Calculated volume per atom, density and Fermi velocity of crystals that contain thorium

The table lists 9 crystals that contain thorium. For each, it gives the volume per atom, density and Fermi velocity. The values were calculated with r2SCAN+SOC in the unnamed plane-wave code.

```json
[
  {"crystal": "ThSi2", "structure": "P6/mmm", "volume per atom (Å³)": 20.373, "density (g/cm³)": 7.83, "mean Fermi velocity (×10⁵ m/s)": 6.501},
  {"crystal": "ThAu2", "structure": "P6/mmm", "volume per atom (Å³)": 22.642, "density (g/cm³)": 15.30, "mean Fermi velocity (×10⁵ m/s)": 4.922},
  {"crystal": "ThRh3", "structure": "Cu3Au type", "volume per atom (Å³)": 17.254, "density (g/cm³)": 13.01, "mean Fermi velocity (×10⁵ m/s)": 4.539},
  {"crystal": "ThGa", "structure": "Cmcm", "volume per atom (Å³)": 25.662, "density (g/cm³)": 9.76, "mean Fermi velocity (×10⁵ m/s)": 3.768},
  {"crystal": "ThSi", "structure": "NiAs type", "volume per atom (Å³)": 28.375, "density (g/cm³)": 7.61, "mean Fermi velocity (×10⁵ m/s)": 3.689},
  {"crystal": "ThSi", "structure": "CsCl type", "volume per atom (Å³)": 24.029, "density (g/cm³)": 8.99, "mean Fermi velocity (×10⁵ m/s)": 3.501},
  {"crystal": "ThLa", "structure": "CsCl type", "volume per atom (Å³)": 34.368, "density (g/cm³)": 8.96, "mean Fermi velocity (×10⁵ m/s)": 3.294},
  {"crystal": "ThSi", "structure": "P6_3/mmc", "volume per atom (Å³)": 33.686, "density (g/cm³)": 6.41, "mean Fermi velocity (×10⁵ m/s)": 2.776},
  {"crystal": "ThPt3", "structure": "Cu3Au type", "volume per atom (Å³)": 18.671, "density (g/cm³)": 18.17, "mean Fermi velocity (×10⁵ m/s)": 1.727}
]
```

A larger volume per atom generally went with a lower density. This was a tendency, not a strict rule. An exception appeared with ThGa. Its volume per atom of 25.662 Å³ exceeded the 20.373 Å³ of ThSi2. Its density of 9.76 g/cm³ was nonetheless higher than that of ThSi2, which was 7.83 g/cm³. We used one relation. Density equals mean atomic mass over volume per atom. Mass was in u, volume in Å³. Multiplying by 1.6605 converted the result to g/cm³. The volume per atom was largest for ThLa (34.368 Å³) and smallest for ThRh3 (17.254 Å³).